**Results for crystals that contain hafnium: band gaps**

The band gaps shown here for 8 crystals that contain hafnium come from HSE06@PBE calculations run in GPAW. The crystal structures were relaxed with PBEsol before these calculations. The mean atomic mass isn't a calculated result. It follows directly from the formula.

| crystal | mean atomic mass (u) | band gap (eV) |
|---|---|---|
| KLuHf2Se6 (Amm2) | 104.5 | 1.017 |
| HfPbSO2 (P4/mmm) | 89.9 | 2.014 |
| Hf3GeO8 (R3m) | 61.3 | 6.087 |
| HfSnO3 (cubic perovskite) | 69.0 | 2.759 |
| Sr2ZrHfN4 (C2/m) | 62.6 | 1.255 |
| Hf3Ge3N8 (Pm) | 61.8 | 2.628 |
| SrHfCO (P3m1) | 73.5 | 2.277 |
| Hf2GeO6 (C222) | 58.4 | 6.099 |

On the whole, a larger band gap goes along with a lower mean atomic mass in this table. Not every pair fits. The band gap of SrHfCO is larger than that of Sr2ZrHfN4 (2.277 eV against 1.255 eV), and still the mean atomic mass of SrHfCO is higher (73.5 u against 62.6 u). At 6.099 eV, the band gap of Hf2GeO6 is the largest band gap here. The smallest band gap is that of KLuHf2Se6, at 1.017 eV.